### Exercise: mean nearest-neighbour distance, maximum zone-centre phonon frequency without LO shift, minimum optical phonon frequency and density for crystals of two elements

The table holds calculated mean nearest-neighbour distance, maximum zone-centre phonon frequency without LO shift, minimum optical phonon frequency and density for 12 crystals of two elements. The method was MEAM, and the program was LAMMPS.

\begin{tabular}{lrrrrr}
\hline
crystal & structure & mean nearest-neighbour distance (Å) & max. phonon at Γ, no LO shift (cm⁻¹) & min. optical phonon at Γ (cm⁻¹) & density (g/cm³) \\
\hline
LiMg7 & P-6m2 & 3.121 & 245.7 & 106.70 & 1.62 \\
TiPt3 & Cu3Au type & 2.789 & 304.1 & 125.96 & 17.14 \\
PtMo & WC type & 2.750 & 352.2 & 88.90 & 16.05 \\
CuPt & R-3m & 2.669 & 169.5 & 96.96 & 15.54 \\
Ni5Pd3 & I4/mmm & 2.611 & 274.6 & 101.78 & 10.05 \\
Al3Pt2 & P-3m1 & 2.582 & 456.5 & 141.23 & 9.64 \\
Cu3Pd & Cu3Au type & 2.573 & 211.7 & 124.80 & 10.24 \\
Co3Pd2 & I4/mmm & 2.571 & 316.3 & 114.33 & 10.31 \\
Cu4Pd & I4/m & 2.559 & 209.5 & 153.89 & 10.02 \\
Ti2Ni & P-3m1 & 2.555 & 241.2 & 38.38 & 5.71 \\
CoCu3 & C2/c & 2.537 & 245.5 & 122.73 & 8.81 \\
Ni2Cu5 & C2/m & 2.523 & 252.4 & 112.56 & 8.95 \\
\hline
\end{tabular}

- The minimum optical phonon frequency ranges from 38.38 cm⁻¹ for Ti2Ni to 153.89 cm⁻¹ for Cu4Pd.
- There is no clear connection between the minimum optical phonon frequency and the mean nearest-neighbour distance in these data.
- Split the table in two. The 3 crystals that contain nickel have a mean minimum optical phonon frequency of 84.24 cm⁻¹. The rest have 119.50 cm⁻¹.